### Table of maximum zone-centre phonon frequency without LO shift and lattice parameter a for crystals of the CsCl type

The 9 crystals of the CsCl type in this table are compared by maximum zone-centre phonon frequency without LO shift and lattice parameter a. The calculations used PBEsol and were run in VASP 6.6.1.

```
crystal,"max. phonon at Γ, no LO shift (cm⁻¹)",a (Å)
AuW,98.79,3.1942
TiW,246.57,3.1402
TaRu,143.65,3.1400
ReW,91.14,3.1199
TiZn,233.04,3.0999
AlCu,254.15,2.9586
AgF,155.41,2.9528
MnAl,346.59,2.9141
BeCo,544.72,2.5649
```

AuW has the largest lattice parameter a in the table (3.1942 Å). The smallest lattice parameter a is found for BeCo (2.5649 Å). There is a general tendency for the maximum zone-centre phonon frequency without LO shift to be lower where the lattice parameter a is larger. Compare TiW (lattice parameter a 3.1402 Å, maximum zone-centre phonon frequency without LO shift 246.57 cm⁻¹) with ReW (lattice parameter a 3.1199 Å, maximum zone-centre phonon frequency without LO shift 91.14 cm⁻¹). The lattice parameter a is larger for TiW, but the maximum zone-centre phonon frequency without LO shift is higher, contrary to the tendency. Of the crystals in the table, 3 contain tungsten. Their mean lattice parameter a is 3.1514 Å, against 2.9384 Å for the remaining crystals.